The table lists the electron affinity, ionisation energy and band gap of 14 films with (010) faces that contain arsenic, calculated with HSE06@PBE in GPAW. These calculations started from structures that had already been relaxed with PBEsol.

| crystal | crystal structure | film | electron affinity (eV) | ionisation energy (eV) | band gap (eV) |
|---|---|---|---|---|---|
| Ga4Sb2AsP(010) | Cm | 10.3 Å | 3.908 | 5.09 | 1.2 |
| AlIn2As3(010) | Imm2 | 6.3 Å | 4.337 | 5.33 | 1.0 |
| AlGaInAs3(010) | Imm2 | 8.2 Å | 3.750 | 5.38 | 1.6 |
| GaIn3As2P2(010) | Cm | 8.3 Å | 3.680 | 5.46 | 1.8 |
| GaAlAs2(010) | Cm | 10.1 Å | 4.152 | 5.51 | 1.4 |
| Al2Ga3As5(010) | Cm | 8.1 Å | 3.820 | 5.52 | 1.7 |
| GaInAsP(010) | Pm | 6.1 Å | 4.443 | 5.53 | 1.1 |
| Ga4InAs2P3(010) | Cm | 5.9 Å | 4.612 | 5.57 | 1.0 |
| MgGeAs2(010) | Pna2_1 | 8.4 Å | 3.942 | 5.61 | 1.7 |
| Al2InAsP2(010) | Imm2 | 12.0 Å | 4.201 | 5.62 | 1.4 |
| AlInAsP(010) | Cc | 12.2 Å | 3.841 | 5.68 | 1.8 |
| Al2GaIn2As5(010) | Cm | 4.1 Å | 3.384 | 5.71 | 2.3 |
| Al3InAs4(010) | Cm | 4.1 Å | 3.446 | 5.90 | 2.5 |
| Al5As4P(010) | Cm | 4.0 Å | 3.453 | 6.13 | 2.7 |

At 6.13 eV, Al5As4P(010) showed the highest ionisation energy of the table. Ga4Sb2AsP(010) showed the lowest ionisation energy, at 5.09 eV. As a tendency, the ionisation energy was higher for crystals with a larger band gap.

One exception was AlGaInAs3(010): its band gap was larger than that of Ga4InAs2P3(010) (1.6 eV against 1.0 eV), yet its ionisation energy was lower (5.38 eV against 5.57 eV). GaIn3As2P2(010) also departed from the tendency when compared with Al2InAsP2(010). Its band gap was larger (1.8 eV against 1.4 eV), but its ionisation energy was lower (5.46 eV against 5.62 eV). The mean ionisation energy was 5.47 eV for the 8 crystals that contain gallium, and 5.71 eV for the rest.